For this exercise we took 13 crystals that contain scandium and calculated their band gap, maximum zone-centre phonon frequency without LO shift, mean nearest-neighbour distance and minimum optical phonon frequency with r2SCAN, using the unnamed code. The results are in the table.

```
crystal     structure  band gap (eV)  max. phonon at Γ, no LO shift (cm⁻¹)  mean nearest-neighbour distance (Å)  min. optical phonon at Γ (cm⁻¹)
NaSc2HgTe4     P4/mmm          0.000                                 215.3                                 3.00                            13.17
ScInTe2          R-3m          0.000                                 236.5                                 3.06                            48.92
ScTaMnCo         P4mm          0.000                                 292.7                                 2.62                           116.87
LiScCo4Se8      F-43m          1.044                                 336.0                                 2.42                            91.24
Sc4InN5          I4/m          1.319                                 561.0                                 2.21                           170.77
ScAlIn2O4       P-3m1          0.000                                 644.3                                 2.08                            44.59
LaScO3           Pnma          4.503                                 669.3                                 2.16                            91.58
Sc2AlIn2N5        R3m          2.182                                 678.8                                 2.22                            85.96
MgSc2GeO6      P2_1/c          5.018                                 713.0                                 1.94                           115.80
ScAl2InO6       P-3m1          3.654                                 794.7                                 1.92                           115.49
ScVPb2O6         Amm2          2.316                                 839.2                                 1.95                            49.24
LuScAl2O6       I-42m          3.498                                 846.0                                 1.93                          -252.70
ScAsO4            I-4          5.442                                 973.7                                 1.72                            63.10
```

Of all the crystals, ScInTe2 had the largest mean nearest-neighbour distance (3.06 Å), while ScAsO4 had the smallest (1.72 Å). The mean nearest-neighbour distance and the maximum zone-centre phonon frequency without LO shift tended to move in opposite directions. Crystals whose mean nearest-neighbour distance was larger mostly had a maximum zone-centre phonon frequency without LO shift that was lower. Not all crystals followed this. Compared with ScAlIn2O4, Sc2AlIn2N5 had a larger mean nearest-neighbour distance, 2.22 Å against 2.08 Å, and still a higher maximum zone-centre phonon frequency without LO shift, 678.8 cm⁻¹ against 644.3 cm⁻¹. As a reminder for beginners, the negative entries in the phonon table were not real negative frequencies. They marked imaginary frequencies, and these told us that the structure was unstable in this form.